**Table of densities of states near the Fermi level for crystals that contain lithium**

Below are the densities of states near the Fermi level of 6 crystals that contain lithium. These were computed, not measured. We used PBEsol+D3 as run in GPAW 26.7.0. The geometries came from an earlier relaxation with PBE. The mean atomic mass was not a result of the calculations. It followed from the formula.

| crystal | structure | mean atomic mass (u) | DOS within 0.2 eV of the Fermi level (states/eV per atom) |
|---|---|---|---|
| LiBiS3 | R-3c | 62.4 | 0.966 |
| LiBiSe3 | R-3c | 90.6 | 0.608 |
| CaLiAlP2 | Pmmm | 27.2 | 0.508 |
| LiAg | I4_1/amd | 57.4 | 0.333 |
| Li2Be2TeC | P4mm | 28.6 | 0.167 |
| LiBC5 | Amm2 | 11.1 | 0.022 |

A higher density of states near the Fermi level generally went with a higher mean atomic mass. This was a tendency, not a strict rule. Compare LiBiS3 with LiBiSe3. The density of states near the Fermi level of LiBiS3 was 0.966 states/eV per atom, that of LiBiSe3 was 0.608 states/eV per atom. The mean atomic mass came to 62.4 u and 90.6 u. So the mean atomic mass of LiBiS3 was lower, against the tendency.